### The change in volume per atom and distance to the site's neighbours of point defects in crystals that contain aluminium

The table below lists the calculated change in volume per atom and distance to the site's neighbours of 15 point defects in crystals that contain aluminium. All values were obtained with MACE-MPA-0 in MACE 0.3.16.

```
crystal    crystal structure                      defect  change in volume (%)  mean distance to neighbours (Å)
Al2CoNi                 P2/m  Pd-doped, cell of 32 atoms                   1.4                           2.6620
Mn2Al                 I4/mmm  Re-doped, cell of 27 atoms                   1.7                           2.5029
Al3Ag                   Cmmm  Pb-doped, cell of 32 atoms                   3.4                           3.0275
YAlO3                    R32  Ca-doped, cell of 40 atoms                   0.3                           2.3987
Al3In2Sb5                R3m  Pb-doped, cell of 30 atoms                   0.8                           2.9311
Al4C3                   R-3m  As-doped, cell of 63 atoms                   2.8                           2.3358
Al                    I4/mmm                    3.12% Ru                  −1.9                           2.7803
AlGa2P3                 Imm2  Te-doped, cell of 30 atoms                   2.3                           2.6836
GaAlP2                   R3m  As-doped, cell of 28 atoms                   1.0                           2.4303
Al2O3                   C2/m  As-doped, cell of 60 atoms                   2.7                           2.3413
MgAlInO4                Imma  Ge-doped, cell of 28 atoms                  −3.4                           1.9577
AlIn3AsP3               P3m1                    8.33% Si                   0.7                           2.5167
ZnAl2O4               spinel                    12.5% Si                  −1.7                           1.8308
AlRh               CsCl type  Ga-doped, cell of 32 atoms                   0.9                           2.6761
AlIn4As5               I-4m2                    12.5% Mg                  −0.1                           2.6344
```

No consistent connection between change in volume per atom and distance to the site's neighbours can be read from these values. Separating out the 4 crystals that contain oxygen gives an average change in volume per atom of −0.5 % for this group and 1.2 % for all others. The change in volume per atom ranges from −3.4 % for Ge-doped MgAlInO4 to 3.4 % for Pb-doped Al3Ag.